## Crystals of three elements: bulk modulus, Young's modulus, volume per atom and minimum direct gap

The bulk modulus, Young's modulus, volume per atom and minimum direct gap shown here were calculated for 11 crystals of three elements with the unnamed plane-wave code at the PBE level.

| crystal | structure | bulk modulus (GPa) | Young's modulus (GPa) | volume per atom (Å³) | minimum direct gap (eV) |
|---|---|---|---|---|---|
| Sc2HgS4 | P-42m | 27 | 27 | 27.068 | 1.6 |
| Si2SnO6 | C2 | 29 | 57 | 14.864 | 3.4 |
| LiTaO3 | Cmcm | 69 | 59 | 14.406 | 3.8 |
| AlGa2Sb3 | Imm2 | 46 | 72 | 30.039 | 0.2 |
| Al2SbAs | P3m1 | 56 | 81 | 26.723 | 0.3 |
| ZrTi3O8 | Amm2 | 47 | 83 | 12.650 | 3.1 |
| BiVO4 | Pbcn | 75 | 83 | 13.780 | 2.6 |
| Al3GaS6 | R3 | 93 | 119 | 17.832 | 2.1 |
| ZrPtSi | half-Heusler | 155 | 165 | 19.209 | 1.9 |
| Sc3GaN4 | R-3m | 200 | 286 | 11.040 | 1.6 |
| WMoO6 | P4/mmm | 222 | 306 | 13.955 | 0.3 |

At 306 GPa, the Young's modulus of WMoO6 is the highest in the table. At 27 GPa, that of Sc2HgS4 is the lowest. Bulk modulus and Young's modulus mostly change together, with higher bulk moduli going along with higher Young's moduli. Compare LiTaO3 and ZrTi3O8. With 69 GPa, the bulk modulus of LiTaO3 is higher than the 47 GPa of ZrTi3O8, yet its Young's modulus, 59 GPa, is lower than 83 GPa.